Listed here are 8 films with (11-20) faces together with their ionisation energy, electron affinity and minimum direct gap, as calculated in Quantum ESPRESSO 7.5 at the AM05 level. Structural relaxation was carried out separately, with PBE, before these values were calculated.

| crystal | crystal structure | film | ionisation energy (eV) | electron affinity (eV) | minimum direct gap (eV) |
|---|---|---|---|---|---|
| Li2NbBiO6(11-20) | R-3 | 10.5 Å | 7.1 | 6.3 | 0.903 |
| CdHg2S3(11-20) | P3m1 | 8.5 Å | 5.7 | 4.7 | 0.950 |
| InN(11-20) | wurtzite | 9.0 Å | 5.3 | 4.9 | 0.413 |
| BeTe(11-20) | wurtzite | 16.0 Å | 5.2 | 3.0 | 2.186 |
| GaBPN(11-20) | R3m | 9.6 Å | 5.0 | 4.2 | 0.865 |
| NaBiTe2(11-20) | R-3m | 4.5 Å | 4.8 | 3.2 | 1.753 |
| Si5Ge(11-20) | P3m1 | 7.8 Å, H-capped | 4.6 | 3.4 | 1.171 |
| GaInSb2(11-20) | R3m | 11.4 Å | 4.5 | 4.0 | 0.449 |

In terms of electron affinity, Li2NbBiO6(11-20) comes top with 6.3 eV and BeTe(11-20) bottom with 3.0 eV. On the whole, the minimum direct gap tends to be smaller where the electron affinity is larger. Li2NbBiO6(11-20) does not follow this pattern: its electron affinity is larger than that of GaInSb2(11-20) (6.3 eV against 4.0 eV), yet its minimum direct gap is larger (0.903 eV against 0.449 eV).